## Computed band gap and electron affinity across sheets that contain tellurium

For 8 sheets that contain tellurium, we calculated the band gap and electron affinity with PBEsol as implemented in VASP 6.6.1.

```
crystal,band gap (eV),electron affinity (eV)
Al6TeSe5,1.9,3.238
Al7GaTe4Se4,1.4,3.758
Mo3Te2Se4,1.4,3.729
In2Te5,1.1,3.905
Bi4Sb2Te2S7,0.9,5.044
BiSb3Te4S2,0.7,4.351
BiSb3Te4SeS,0.6,4.379
BePTe3,0.3,4.528
```

- In most cases, the crystals with the larger band gap have the smaller electron affinity.
- A departure from this pattern appears for Bi4Sb2Te2S7 and BiSb3Te4SeS. The band gap is larger for Bi4Sb2Te2S7 (0.9 eV) than for BiSb3Te4SeS (0.6 eV), yet the electron affinity is larger for Bi4Sb2Te2S7 (5.044 eV) than for BiSb3Te4SeS (4.379 eV).
- The largest electron affinity in the table belongs to Bi4Sb2Te2S7, at 5.044 eV, and the smallest electron affinity to Al6TeSe5, at 3.238 eV.